The table lists volume per atom and elastic constant C44 for 8 crystals of space group I4/mmm, calculated with PET-OMAD-S in UPET 0.3.1.

| crystal | volume per atom (Å³) | C44 (GPa) |
|---|---|---|
| Ta3W2C5 | 10.7 | 102.0 |
| ScZr2C3 | 12.6 | 96.3 |
| VW4Si10 | 13.2 | 169.6 |
| Sc2AlC2 | 13.5 | 85.1 |
| ZrPd2 | 16.7 | 54.1 |
| TlCu2Se2 | 20.1 | 17.3 |
| In2AgSn2 | 23.8 | 13.6 |
| Pb4CCl4 | 24.4 | 1.6 |

The highest elastic constant C44 in the table belongs to VW4Si10 (169.6 GPa), the lowest elastic constant C44 to Pb4CCl4 (1.6 GPa). Crystals with a larger volume per atom tend to have a lower elastic constant C44. Against the trend, VW4Si10, although its volume per atom (13.2 Å³) is larger than that of Ta3W2C5 (10.7 Å³), has an elastic constant C44 of 169.6 GPa, which is higher than the 102.0 GPa of Ta3W2C5.